I've put the volume per atom and density of 9 crystals of space group Pnma into the table below. The figures come from WC calculations run in SIESTA. Unlike the other values, the mean atomic mass does not depend on the calculations, only on the formula.

| crystal | mean atomic mass (u) | volume per atom (Å³) | density (g/cm³) |
|---|---|---|---|
| PtSi | 111.58 | 15.12 | 12.3 |
| PbF2 | 81.73 | 15.82 | 8.6 |
| PbI2 | 153.67 | 36.67 | 7.0 |
| PbBr2 | 122.34 | 29.94 | 6.8 |
| FeS | 43.95 | 11.65 | 6.3 |
| PbCl2 | 92.70 | 25.45 | 6.0 |
| SnS | 75.38 | 23.89 | 5.2 |
| CuAsS | 56.84 | 19.30 | 4.9 |
| NaTi2O4 | 26.10 | 10.37 | 4.2 |

The density is highest for PtSi, at 12.3 g/cm³, and lowest for NaTi2O4, at 4.2 g/cm³. There is a general tendency for the mean atomic mass to be higher where the density is higher.

Take PtSi and PbI2, which do not fit: the density of PtSi is higher (12.3 g/cm³, against 7.0 g/cm³ for PbI2), whilst its mean atomic mass is lower (111.58 u, against 153.67 u). PbI2 has heavier atoms than PtSi and yet is less dense. That is entirely down to the space they occupy, a volume per atom of 36.67 Å³ against 15.12 Å³. Likewise, PbF2 has a density of 8.6 g/cm³ and PbBr2 one of 6.8 g/cm³, so the density of PbF2 is higher. Even so, the mean atomic mass of PbF2 (81.73 u) is lower than that of PbBr2 (122.34 u). Although the atoms of PbBr2 are heavier than those of PbF2, it is still less dense, because its volume per atom is larger: 29.94 Å³ compared with 15.82 Å³.